# Mean nearest-neighbour distance, maximum zone-centre phonon frequency without LO shift and density of crystals that contain sulfur

The table below lists mean nearest-neighbour distance, maximum zone-centre phonon frequency without LO shift and density for 8 crystals that contain sulfur. These are calculated values, obtained with PBE using CP2K.

| crystal | mean nearest-neighbour distance (Å) | max. phonon at Γ, no LO shift (cm⁻¹) | density (g/cm³) |
|---|---|---|---|
| PbSnS2 (R-3m) | 2.9594 | 222 | 6.2 |
| In4TeSe2S (Fmm2) | 2.8319 | 282 | 5.4 |
| TaS4 (P4/mcc) | 2.3069 | 356 | 5.4 |
| In2TeS (Ima2) | 2.8427 | 286 | 5.3 |
| Cd2SeS (P-4m2) | 2.6084 | 236 | 5.0 |
| AgS3 (Im-3m) | 2.6067 | 282 | 4.8 |
| TeS3 (Im-3m) | 2.7721 | 229 | 4.4 |
| SiS2 (I-42d) | 2.1511 | 534 | 2.2 |

The highest maximum zone-centre phonon frequency without LO shift in the table belongs to SiS2 (534 cm⁻¹), and the lowest to PbSnS2 (222 cm⁻¹). On the whole, the maximum zone-centre phonon frequency without LO shift goes down as the mean nearest-neighbour distance goes up: where the mean nearest-neighbour distance is larger, the maximum zone-centre phonon frequency without LO shift is usually lower. In2TeS and Cd2SeS are a case where the trend breaks. Although In2TeS has the larger mean nearest-neighbour distance, at 2.8427 Å versus 2.6084 Å, its maximum zone-centre phonon frequency without LO shift is higher, at 286 cm⁻¹ versus 236 cm⁻¹.